Runs in the unnamed plane-wave code with PBEsol gave the outward shift of the neighbours and maximum atomic spin moment of the 11 point defects in crystals that contain lithium listed in the table.

```
crystal	crystal structure	defect	mean outward shift of neighbours (Å)	max. spin moment of an atom (μB)
KNaLi6Pb2O8	P1	Pb vacancy (site 1 of 2), cell of 35 atoms	0.26	0.7
LiAl10CuO16	P2/m	Al vacancy (site 2 of 5), cell of 27 atoms	0.19	0.9
Li4Co3OF8	Cm	Co vacancy (site 1 of 3), cell of 47 atoms	0.14	2.6
LiLa2FeO6	R-3	La vacancy, cell of 39 atoms	0.14	2.2
Li2TaNbO6	R3	Li vacancy (site 1 of 2), cell of 39 atoms	0.11	0.1
LiMnPd2	Heusler	Mn-on-Pd antisite, cell of 32 atoms	0.05	3.8
LiMnAs	P4/nmm	Li-on-As antisite, cell of 24 atoms	0.04	3.3
LiH2N	I-4	H vacancy (site 1 of 2), cell of 63 atoms	0.03	0.2
Li3FeCo2O6	C2/m	O vacancy (next to 1 Co, 2 Fe and 3 Li), cell of 35 atoms	0.02	3.6
Li3PSe2S2	C2	Li vacancy (site 1 of 2), cell of 31 atoms	-0.02	0.2
LiCr3O8	Pnnm	Cr vacancy (4-fold site), cell of 47 atoms	-0.16	2.0
```

Of the crystals in the table, the Mn-on-Pd antisite in LiMnPd2 had the largest maximum atomic spin moment (3.8 μB) and the Li vacancy in Li2TaNbO6 the smallest maximum atomic spin moment (0.1 μB). The maximum atomic spin moment and the outward shift of the neighbours did not follow each other in any clear way here.